Calculated maximum zone-centre phonon frequency without LO shift and minimum optical phonon frequency of crystals of space group P6_3/mmc

Each of the 19 crystals of space group P6_3/mmc in the table has its maximum zone-centre phonon frequency without LO shift and minimum optical phonon frequency from a calculation with r2SCAN, run in the unnamed plane-wave code.

```
crystal  max. phonon at Γ, no LO shift (cm⁻¹)  min. optical phonon at Γ (cm⁻¹)
MgO                                    554.32                              298
Ti3Al                                  318.31                              156
Sc2Al                                  309.38                               94
ZrAs                                   259.76                               93
Ti3GeC2                                675.93                               84
CaClF                                  349.68                               83
ScInO3                                 651.58                               72
TaMn2                                  304.61                               72
Ti2SnC                                 608.92                               71
Zr2SnC                                 550.53                               68
ZrBi                                   180.51                               65
ThRh2                                  146.30                               61
Hf2SnC                                 582.24                               53
RbNiCl3                                288.44                               43
Na3Bi                                  194.27                               36
NaAuSe                                 151.80                               28
AlW2N                                  601.87                               13
CsYO2                                  518.82                              -76
RbScO2                                 610.54                             -108
```

Knowing the minimum optical phonon frequency of a crystal here says little about its maximum zone-centre phonon frequency without LO shift. In the series Ti2SnC 608.92 cm⁻¹, Zr2SnC 550.53 cm⁻¹, Hf2SnC 582.24 cm⁻¹, only one element changes, moving down its group, yet the maximum zone-centre phonon frequency without LO shift goes up at some steps and down at others. In the phonon table, a negative frequency stands for an imaginary one. An imaginary frequency means the structure is not stable in this form.